For 19 crystals that contain arsenic we calculated the minimum direct gap, Poisson's ratio and estimated Vickers hardness with r2SCAN+D3(BJ), using VASP, and the results are collected in the table below.

| crystal | minimum direct gap (eV) | Poisson's ratio | estimated Vickers hardness (GPa) |
|---|---|---|---|
| BAs (zinc blende) | 3.5 | 0.1343 | 21.1 |
| AlAs (Pa-3) | 0.8 | 0.2266 | 7.7 |
| Ga2AsP (P-4m2) | 1.6 | 0.2285 | 8.0 |
| Ga3As2P (Imm2) | 1.5 | 0.2358 | 7.9 |
| GaAs (zinc blende) | 1.1 | 0.2408 | 7.2 |
| Ga2SbAs (P-4m2) | 0.3 | 0.2418 | 6.1 |
| Al3BSb2As2 (Amm2) | 0.2 | 0.2457 | 6.8 |
| Al3GaSb2As2 (Amm2) | 0.8 | 0.2553 | 5.8 |
| Al4SbAs3 (P-43m) | 1.1 | 0.2585 | 6.3 |
| Al2SbAs (P-4m2) | 1.1 | 0.2602 | 5.8 |
| Al4As3P (P-43m) | 1.7 | 0.2605 | 7.1 |
| AlGaInAs3 (P3m1) | 0.7 | 0.2645 | 5.9 |
| Ga3SbAsP (Imm2) | 0.7 | 0.2699 | 5.8 |
| AlGaIn2As4 (Pmm2) | 0.8 | 0.2721 | 5.5 |
| In2AsP (P-4m2) | 0.6 | 0.2888 | 4.9 |
| In3As2P (Imm2) | 0.4 | 0.2894 | 4.7 |
| InAs (zinc blende) | 0.2 | 0.2915 | 4.4 |
| InAs (wurtzite) | 0.2 | 0.2928 | 4.3 |
| In3SbAsP (Imm2) | 0.2 | 0.2943 | 4.2 |

Across the table, the Poisson's ratio ranges from 0.1343 for BAs to 0.2943 for In3SbAsP. There is a general tendency for the Poisson's ratio to be lower where the estimated Vickers hardness is higher. Al4As3P and Ga2SbAs run against this tendency. Although the estimated Vickers hardness of Al4As3P is higher, 7.1 GPa as against 6.1 GPa, its Poisson's ratio (0.2605) is higher than that of Ga2SbAs (0.2418). The same holds for AlGaInAs3 relative to Al3GaSb2As2, where the estimated Vickers hardness is higher for AlGaInAs3 (5.9 GPa versus 5.8 GPa) while the Poisson's ratio is higher for AlGaInAs3, at 0.2645 against 0.2553. Averaged over the 7 crystals that contain indium, the Poisson's ratio is 0.2848, whereas the remaining crystals average 0.2382.